A worked example: mean nearest-neighbour distance and surface energy in films with (010) faces

Each row of the table is one of 11 films with (010) faces, and the columns give the mean nearest-neighbour distance and surface energy. These values were obtained by calculation with PET-OMAD-S in UPET.

| crystal | crystal structure | film | mean nearest-neighbour distance (Å) | surface energy (J/m²) |
|---|---|---|---|---|
| HfTiSi2(010) | Pmc2_1 | 5.1 Å | 2.496 | 2.4 |
| TiSi(010) | Pnma | 5.4 Å | 2.445 | 2.1 |
| SiGeN2O(010) | Cm | 9.0 Å | 1.692 | 1.9 |
| SrSnO2(010) | P2_1/m | 6.6 Å | 2.127 | 0.5 |
| Zn3Hg2SeS4(010) | Imm2 | 4.0 Å | 2.307 | 0.3 |
| V2O5(010) | Pmmn | 17.3 Å | 1.688 | 0.7 |
| HfTi3N4(010) | C2/m | 7.6 Å | 2.026 | 2.9 |
| HfMoAs4(010) | Cm | 6.7 Å | 2.560 | 1.5 |
| Ru2P(010) | Pnma | 5.8 Å | 2.323 | 2.4 |
| ZrTiSi2(010) | P2_1/m | 3.7 Å | 2.497 | 2.0 |
| Ba3Al2Si2(010) | Immm | 5.1 Å | 2.813 | 0.5 |

For surface energy and mean nearest-neighbour distance, this table shows no clear relation. Scanning the mean nearest-neighbour distance column, you will find the largest value for Ba3Al2Si2(010), at 2.813 Å, and the smallest for V2O5(010), at 1.688 Å.